Calculated refractive index, density, static permittivity and volume per atom of crystals of four elements

This table holds the refractive index, density, static permittivity and volume per atom of 6 crystals of four elements. All values were computed in the unnamed code at the r2SCAN level.

| crystal | structure | long-wavelength refractive index | density (g/cm³) | static relative permittivity | volume per atom (Å³) |
|---|---|---|---|---|---|
| K4GeCS6 | P-62m | 1.80 | 2.1 | 6.03 | 28.284 |
| GeSnSeS3 | P1 | 2.34 | 3.7 | 8.61 | 27.546 |
| LiGaSnS4 | I-4 | 2.22 | 3.3 | 7.92 | 23.451 |
| La4C4S3O | Cm | 2.31 | 4.5 | 16.63 | 21.801 |
| ZrTi3N4O2 | Amm2 | 2.67 | 3.6 | 25.55 | 14.991 |
| ZnGa2GeN4 | I-42m | 2.36 | 6.1 | 10.01 | 11.344 |

On the whole, the volume per atom falls as the density rises: where the density is higher, the volume per atom tends to be smaller. This does not hold for GeSnSeS3 against LiGaSnS4. With 3.7 g/cm³ its density is higher than the 3.3 g/cm³ of LiGaSnS4, but its volume per atom is larger: 27.546 Å³ compared with 23.451 Å³. Compared with LiGaSnS4, the crystal GeSnSeS3 is denser despite its larger volume per atom. The explanation lies in the mean atomic mass, 61.1 u for GeSnSeS3 and 46.2 u for LiGaSnS4. Density divides this mass by the volume per atom, so the heavier atoms give the higher value. The density is highest for ZnGa2GeN4 (6.1 g/cm³) and lowest for K4GeCS6 (2.1 g/cm³).